Crystals that contain gadolinium: computed maximum atomic spin moments

We calculate the maximum atomic spin moments of 11 crystals that contain gadolinium with PBEsol, using PySCF 2.15.1, and collect the results in the table below. The formula fixes the mean atomic mass, so this column is not a calculated result.

| crystal | mean atomic mass (u) | max. spin moment of an atom (μB) |
|---|---|---|
| LaGdB12 (Fm-3m) | 30 | 7.042 |
| GdB6 (Pm-3m) | 32 | 6.997 |
| Gd2O3 (P-3m1) | 72 | 7.001 |
| GdLuO3 (P-3m1) | 76 | 6.969 |
| GdLuO3 (P3m1) | 76 | 6.954 |
| GdBi2ClO4 (P4/mmm) | 84 | 6.942 |
| Gd2SeO2 (P-3m1) | 85 | 6.993 |
| GdAs (P6_3/mmc) | 116 | 7.035 |
| GdAs (rock salt) | 116 | 6.982 |
| LaGdPd4 (F-43m) | 120 | 7.183 |
| GdPt2 (cubic Laves) | 182 | 7.011 |

We find no clear connection between the mean atomic mass and the maximum atomic spin moment here. Averaging over the 5 crystals that contain oxygen, we obtain a maximum atomic spin moment of 6.972 μB. The remaining crystals average 7.042 μB.